The following 16 point defects in crystals that contain oxygen are listed with their maximum atomic spin moment and gap between filled and empty levels, as calculated in the unnamed plane-wave code with PBE0. Geometry relaxation was done separately, with PBE.

| crystal | crystal structure | defect | max. spin moment of an atom (μB) | gap between filled and empty levels (eV) |
|---|---|---|---|---|
| RbNaH2O2 | Pm | 25% F, +1% biaxial strain in the (001) plane | 0.0 | 0.755 |
| CsInWMoO8 | P3m1 | Cs interstitial, cell of 37 atoms | 0.2 | 1.491 |
| SrCeO3 | P3m1 | Cu interstitial, −1.5% biaxial strain in the (0001) plane, cell of 46 atoms | 0.3 | 1.166 |
| ZnO | zinc blende | Zn vacancy, cell of 31 atoms | 0.3 | 0.000 |
| NaLiNbSbO6 | R3 | Mo-doped, cell of 40 atoms | 0.4 | 2.332 |
| ZrHfSi2O8 | I-4 | N-doped, cell of 24 atoms | 0.6 | 3.704 |
| YTaO4 | P2/c | 6.25% N | 0.6 | 3.101 |
| ZrHfTi2O8 | Pmm2 | N-doped, cell of 24 atoms | 0.6 | 2.878 |
| ScTaO4 | C2/c | Ti-doped, cell of 24 atoms | 0.7 | 3.492 |
| Zr2HfTiSi4O16 | C2 | Si vacancy (site 1 of 3), cell of 23 atoms | 0.8 | 3.167 |
| TiVP4O14 | P1 | V-on-P antisite (site 2 of 4), cell of 40 atoms | 0.8 | 3.693 |
| Li2MgMn3O8 | R-3m | Mg-on-Mn antisite, cell of 56 atoms | 2.7 | 1.377 |
| YScSi2O7 | C2 | Fe-doped, cell of 33 atoms | 3.1 | 3.045 |
| MnO2 | P4_2nm | H-doped, cell of 36 atoms | 3.1 | 1.976 |
| BaSrTi2O6 | P4mm | Fe-doped, cell of 30 atoms | 3.5 | 0.000 |
| Li2Mn3CdO8 | R-3m | Mn interstitial, cell of 29 atoms | 4.2 | 2.130 |

No clear connection between gap between filled and empty levels and maximum atomic spin moment is apparent here. The 3 crystals that contain silicon have a mean gap between filled and empty levels of 3.305 eV, the others one of 1.876 eV.